## Minimum optical phonon frequency and bulk modulus in crystals of three elements

I calculated the minimum optical phonon frequency and bulk modulus of 7 crystals of three elements with PBE in the unnamed code, and the table below lists the results. Mean atomic masses follow from the formulas and are given here only for comparison.

```
crystal	min. optical phonon at Γ (cm⁻¹)	bulk modulus (GPa)	mean atomic mass (u)
YAlO3 (Imma)	111	185.26	33
BeHgS2 (P4/mmm)	-367	82.64	68
TiMoN2 (P6_3/mmc)	126	305.64	43
Y2Sc3N5 (I4/mmm)	44	173.91	38
Y2GaN3 (P3m1)	53	114.96	48
Cu3PtSn4 (P2/m)	41	86.54	108
AlIn6N7 (C2/m)	-245	163.96	58
```

On the whole, the bulk modulus is higher where the minimum optical phonon frequency is higher. An exception I find is Y2GaN3, whose minimum optical phonon frequency (53 cm⁻¹) is higher than that of Y2Sc3N5 (44 cm⁻¹) while its bulk modulus (114.96 GPa) is lower than that of Y2Sc3N5 (173.91 GPa). TiMoN2 has the highest minimum optical phonon frequency in the table, 126 cm⁻¹, and BeHgS2 the lowest, -367 cm⁻¹.

A negative value in this table of phonon frequencies stands for an imaginary frequency. I take that to mean the structure is not stable in this form.